Log entry, point defects in crystals that contain nitrogen: maximum shift of a host atom, outward shift of the neighbours and defect formation energy

For this entry we calculated the maximum shift of a host atom, outward shift of the neighbours and defect formation energy of 9 point defects in crystals that contain nitrogen, using SevenNet-0 as implemented in SevenNet 0.13.0.

```
crystal     crystal structure                                      defect  max. shift of a host atom (Å)  mean outward shift of neighbours (Å)  defect formation energy (eV)
Ge3N4                    P31c   N vacancy (site 1 of 4), cell of 27 atoms                           0.19                                -0.153                         2.095
GaAlN2                     Cm   N vacancy (site 3 of 6), cell of 23 atoms                           0.29                                -0.051                         5.857
WMoN2                    P3m1  Mo vacancy (site 2 of 2), cell of 31 atoms                           0.19                                -0.046                         0.824
Ga2AsN                  P-4m2         Ga-on-As antisite, cell of 32 atoms                           0.23                                 0.000                         0.805
TaN                     P-62m  Ta vacancy (6-fold site), cell of 35 atoms                           0.10                                 0.065                         0.495
HfTiN2                     Cm  Ti vacancy (site 1 of 3), cell of 23 atoms                           0.10                                 0.086                         3.128
ScAlN2                   R-3m                Sc vacancy, cell of 27 atoms                           0.11                                 0.111                         7.907
Si3Ge3N8                 R-3m  Si vacancy (4-fold site), cell of 27 atoms                           0.25                                 0.224                         9.289
Si2GeSn3N8                 Pm   N vacancy (site 6 of 8), cell of 27 atoms                           0.84                                 0.842                         0.472
```

Knowing the maximum shift of a host atom of a crystal here does not tell you much about its defect formation energy. The defect formation energy ranges from 0.472 eV for the N vacancy in Si2GeSn3N8 up to 9.289 eV for the Si vacancy in Si3Ge3N8.

The defects are neutral, and their energies are for atoms exchanged with the pure elements.